**Effective electron mass, band gap and effective hole mass of crystals of three elements**

Ran 12 crystals of three elements in VASP with rSCAN. The table lists the resulting effective electron mass, band gap and effective hole mass. Structures were relaxed beforehand with a different method, r2SCAN.

| crystal | structure | electron mass (mₑ) | band gap (eV) | hole mass (mₑ) |
|---|---|---|---|---|
| CsAlF4 | I-4m2 | 0.53 | 7.625 | 5.12 |
| Ca3ZnF8 | Pm-3m | 0.57 | 5.816 | 3.00 |
| Mg5Zn2O7 | Immm | 0.35 | 3.300 | 1.59 |
| SiGe5N8 | R-3m | 0.39 | 2.689 | 0.77 |
| TiSiO4 | I4_1md | 2.23 | 1.987 | 1.57 |
| Zn5HgS6 | Pm | 0.18 | 1.774 | 0.45 |
| Sc5InN6 | Cm | 0.56 | 1.497 | 0.46 |
| Ca4Sb2O | I4/mmm | 0.24 | 1.225 | 0.29 |
| Ca4Bi2O | I4/mmm | 0.23 | 1.111 | 0.22 |
| Zn5HgSe6 | Pm | 0.10 | 1.103 | 0.27 |
| InCu7O4 | C2/m | 0.21 | 0.533 | 1.50 |
| GaIn5N6 | R3 | 0.04 | 0.302 | 0.14 |

Most crystals here follow one pattern. The larger the effective hole mass, the larger the band gap. A few break it. Compare InCu7O4 and Zn5HgS6. InCu7O4 has the larger effective hole mass, 1.50 mₑ against 0.45 mₑ. But its band gap is smaller, 0.533 eV against 1.774 eV. The effective hole mass of CsAlF4 is the largest here, 5.12 mₑ. That of GaIn5N6 is the smallest, 0.14 mₑ.